Listed below are 6 silicon vacancies together with their maximum shift of a host atom, defect formation energy and maximum gap near the Fermi level, as calculated with r2SCAN+rVV10 in the unnamed code.

| crystal | crystal structure | defect | max. shift of a host atom (Å) | defect formation energy (eV) | max. gap near the Fermi level (eV) |
|---|---|---|---|---|---|
| SiGeO4 | Cmmm | Si vacancy, cell of 23 atoms | 0.18 | 15.4 | 3.910 |
| Zn2SiO4 | I-42d | Si vacancy, cell of 27 atoms | 0.35 | 14.7 | 1.649 |
| ZrHf2Si4SnO16 | Immm | Si vacancy (site 2 of 2), cell of 23 atoms | 0.64 | 13.3 | 2.707 |
| Si3N4 | P6_3/m | Si vacancy, cell of 41 atoms | 0.21 | 9.1 | 3.805 |
| SiC4 | R-3m | Si vacancy, cell of 69 atoms | 0.21 | 6.1 | 1.119 |
| Tl2HgSiTe4 | I-42m | Si vacancy, cell of 31 atoms | 0.87 | 2.2 | 0.612 |

In this set, no crystal exceeds the Si vacancy in SiGeO4 in maximum gap near the Fermi level (3.910 eV), and none falls below the Si vacancy in Tl2HgSiTe4 (0.612 eV). As a rule, crystals with a higher defect formation energy also tend to have a larger maximum gap near the Fermi level, though the tendency is not strict. A counterexample is provided by the Si vacancy in Zn2SiO4 and the Si vacancy in Si3N4. With a defect formation energy of 14.7 eV, the Si vacancy in Zn2SiO4 lies above the Si vacancy in Si3N4 at 9.1 eV, but its maximum gap near the Fermi level, at 1.649 eV, is smaller than the 3.805 eV found for the Si vacancy in Si3N4.

All defects considered here are neutral. Their energies are given for atoms exchanged with the pure elements.